# Table of minimum direct gap and mean nearest-neighbour distance for a set of crystals that contain aluminium

Calculations with LDA in GPAW 26.7.0 have now been completed for 18 crystals that contain aluminium, and the table presents the resulting minimum direct gap and mean nearest-neighbour distance.

| crystal | structure | minimum direct gap (eV) | mean nearest-neighbour distance (Å) |
|---|---|---|---|
| Mg2AlCuTe4 | I-42m | 1.5 | 2.61 |
| Mg2AlAgSe4 | I-42m | 1.7 | 2.45 |
| GaAlN2 | P4/mmm | 2.2 | 2.06 |
| AlInP2 | R3m | 1.6 | 2.39 |
| Sc2AlN3 | P-3m1 | 1.7 | 2.13 |
| AlBP2 | P3m1 | 1.3 | 2.07 |
| AlCuTe2 | I-42d | 1.2 | 2.54 |
| AlGa3P4 | I-42m | 1.5 | 2.35 |
| AlBiO3 | R-3c | 2.7 | 1.99 |
| AlGaSbAs | I2_12_12_1 | 0.8 | 2.49 |
| LiAlS2 | R-3m | 3.0 | 2.44 |
| Zn2Al2S5 | P-3m1 | 0.7 | 2.39 |
| AlBN2 | R3m | 3.9 | 1.63 |
| AlAs | zinc blende | 2.0 | 2.44 |
| HfAlAu | half-Heusler | 0.7 | 2.67 |
| Al2BiSb | R3m | 0.6 | 2.66 |
| GaAlN2 | R3m | 2.8 | 1.90 |
| Al2Ga2AsP3 | Pm | 1.3 | 2.36 |

In general, the larger the mean nearest-neighbour distance, the smaller the minimum direct gap, with some exceptions. This does not hold for LiAlS2 and AlBP2. The mean nearest-neighbour distance is 2.44 Å for LiAlS2 and 2.07 Å for AlBP2, while the minimum direct gap is 3.0 eV and 1.3 eV, so the minimum direct gap of LiAlS2 is larger. A further exception is found for Mg2AlCuTe4 and Zn2Al2S5. The mean nearest-neighbour distance of Mg2AlCuTe4 is larger (2.61 Å against 2.39 Å), yet its minimum direct gap is larger than that of Zn2Al2S5 (1.5 eV against 0.7 eV). The values of mean nearest-neighbour distance are bounded by those of HfAlAu and AlBN2, at 2.67 Å and 1.63 Å respectively. Whether every one of these crystals can be prepared is not shown by calculations of this kind, and some exist only on paper.